# Calculated Debye temperature, Poisson's ratio and maximum zone-centre phonon frequency without LO shift of crystals of three elements

Listed here are 16 crystals of three elements together with their Debye temperature, Poisson's ratio and maximum zone-centre phonon frequency without LO shift, which were computed with PBEsol using the unnamed code.

| crystal | structure | elastic Debye temperature (K) | Poisson's ratio | max. phonon at Γ, no LO shift (cm⁻¹) |
|---|---|---|---|---|
| Al4InN5 | R-3m | 909.35 | 0.2044 | 787.16 |
| Si7PbC8 | Pm | 849.55 | 0.1934 | 927.61 |
| SiCO4 | P2 | 774.53 | 0.2120 | 1254.66 |
| GaMoO4 | Cmmm | 651.40 | 0.2895 | 811.86 |
| YTaN2 | P6_3/mmc | 592.81 | 0.2282 | 659.80 |
| Ti3Mo3Si4 | Amm2 | 588.82 | 0.2514 | 476.95 |
| WMoN2 | Pmm2 | 558.24 | 0.3117 | 585.61 |
| TiIrO4 | Cmmm | 538.37 | 0.3304 | 769.60 |
| NbMoSi | P-62m | 523.75 | 0.2782 | 466.20 |
| YGaN2 | R-3m | 392.27 | 0.3854 | 585.60 |
| Ti2AlRu | Heusler | 315.05 | 0.4095 | 348.71 |
| NaMgAs | P4/nmm | 309.68 | 0.2491 | 308.78 |
| ScIrSb | P-62m | 286.80 | 0.3446 | 258.17 |
| ZnSnTe2 | Cm | 193.50 | 0.3050 | 147.90 |
| NaInS2 | I-42d | 187.37 | 0.3600 | 326.57 |
| Na6CdBr8 | Fm-3m | 185.56 | 0.2601 | 198.37 |

At one end of the range stands SiCO4, whose maximum zone-centre phonon frequency without LO shift of 1254.66 cm⁻¹ is the highest in the table, and at the other end ZnSnTe2, with 147.90 cm⁻¹. There is a general tendency for the maximum zone-centre phonon frequency without LO shift to be higher in crystals whose Debye temperature is higher. Al4InN5 and SiCO4 go against this: Al4InN5 has the higher Debye temperature of the two (909.35 K against 774.53 K), yet its maximum zone-centre phonon frequency without LO shift is lower (787.16 cm⁻¹ against 1254.66 cm⁻¹).